### Summary of Young's modulus and elastic constant C13 for crystals of space group I-42d

Below are 13 crystals of space group I-42d. Their Young's modulus and elastic constant C13 were calculated using PET-OMAD-S as implemented in UPET 0.3.1.

```
crystal  Young's modulus (GPa)  C13 (GPa)
LiPN2                    237.8        113
GaInN2                   187.0        124
ZnSiP2                   132.5         66
ZnBeS2                   118.2         62
ZnSiAs2                  108.8         52
LiBS2                    102.5         53
BeSnAs2                   91.4         47
CdGeP2                    86.5         56
CdGeAs2                   68.4         47
GeO2                      47.9         22
InAgS2                    42.6         55
NaGaS2                    36.8         29
NaInS2                    20.8         29
```

The elastic constant C13 generally follows the Young's modulus: where one is higher, the other is usually higher. One exception is BeSnAs2, whose Young's modulus of 91.4 GPa is higher than the 42.6 GPa of InAgS2, whilst its elastic constant C13, 47 GPa, is lower than 55 GPa. The mean elastic constant C13 is 78 GPa for the 3 crystals that contain phosphorus and 52 GPa for the others. The highest elastic constant C13 belongs to GaInN2 (124 GPa), the lowest elastic constant C13 to GeO2 (22 GPa).